The following table reports the density, band gap, volume per atom and formation energy of 9 crystals that contain bismuth. All values were computed at the optB88-vdW level with SIESTA 5.4.2.

\begin{tabular}{lrrrr}
\hline
crystal & density (g/cm³) & band gap (eV) & volume per atom (Å³) & formation energy (eV/atom) \\
\hline
PdBiTe (P2\_13) & 9.23 & 0.00 & 26.560 & -0.27 \\
CaHgBiF (P4/nmm) & 8.56 & 0.00 & 22.730 & -1.79 \\
CaBi2 (Cmcm) & 8.01 & 0.00 & 31.664 & -0.62 \\
Bi2Te2Se (P2/m) & 7.40 & 0.36 & 33.737 & -0.29 \\
LaAl2BiO6 (R32) & 7.39 & 2.58 & 11.187 & -3.04 \\
Ge2Bi4Te5Se3 (R3m) & 7.09 & 0.00 & 31.042 & -0.06 \\
CaCdBiF (P4/nmm) & 6.98 & 0.29 & 22.643 & -1.80 \\
BiVO4 (I4\_1/amd) & 5.99 & 2.75 & 14.955 & -2.20 \\
Ge2BiSb3S8 (C222) & 4.70 & 0.00 & 24.608 & -0.41 \\
\hline
\end{tabular}

The volume per atom ranges from 11.187 Å³ for LaAl2BiO6 to 33.737 Å³ for Bi2Te2Se. There is a tendency for the volume per atom to increase along with the formation energy: crystals with a higher formation energy mostly have a larger volume per atom. One departure from the trend involves PdBiTe and CaBi2: PdBiTe has the higher formation energy of the two (-0.27 eV/atom versus -0.62 eV/atom) but the smaller volume per atom (26.560 Å³ versus 31.664 Å³). Another departure concerns Ge2Bi4Te5Se3, whose formation energy of -0.06 eV/atom exceeds the -0.29 eV/atom of Bi2Te2Se, while its volume per atom of 31.042 Å³ is smaller than the 33.737 Å³ obtained for Bi2Te2Se. The mean volume per atom is 30.446 Å³ for the 3 crystals that contain tellurium and 21.298 Å³ for the rest of the set. Some of the crystals considered here exist only on paper, and calculations of this type cannot show whether all of them can be made.